This table gives calculated values of elastic constant C13 and Young's modulus for 9 crystals of space group P3m1 that contain phosphorus. The calculations were done with SevenNet-l3i5 in SevenNet. Only the mean atomic mass column was not calculated in this way: it is taken from the formula. These results do not show whether each crystal can be made in practice, and some of them are known only on paper.

| crystal | C13 (GPa) | Young's modulus (GPa) | mean atomic mass (u) |
|---|---|---|---|
| Ta2NbWP4 | 190.8 | 296 | 95.3 |
| In3AsP2 | 31.7 | 74 | 80.2 |
| TaNbMo2P4 | 175.3 | 256 | 73.7 |
| Ga3AsP2 | 34.3 | 92 | 57.7 |
| MgSnP2 | 29.0 | 56 | 51.2 |
| AlGa4InP6 | 37.2 | 94 | 50.5 |
| Al6As5P | 39.1 | 84 | 47.3 |
| Al2Ga4P3N3 | 69.7 | 106 | 39.0 |
| Al3AsP2 | 44.7 | 98 | 36.3 |

The highest Young's modulus in this table is that of Ta2NbWP4, 296 GPa, while the lowest is that of MgSnP2, 56 GPa. In most cases, a crystal whose elastic constant C13 is higher also has a higher Young's modulus. Not every pair follows this. The Young's modulus of Al6As5P (84 GPa) is lower than that of Ga3AsP2 (92 GPa), even though Al6As5P has a higher elastic constant C13, 39.1 GPa against 34.3 GPa. Only one element differs along the series Al3AsP2 98 GPa, Ga3AsP2 92 GPa, In3AsP2 74 GPa, each time taking the next element down the same group, and each step brings a fall in the Young's modulus. If we pick out the 4 crystals that contain arsenic, their average Young's modulus is 87 GPa. For the others, it is 162 GPa.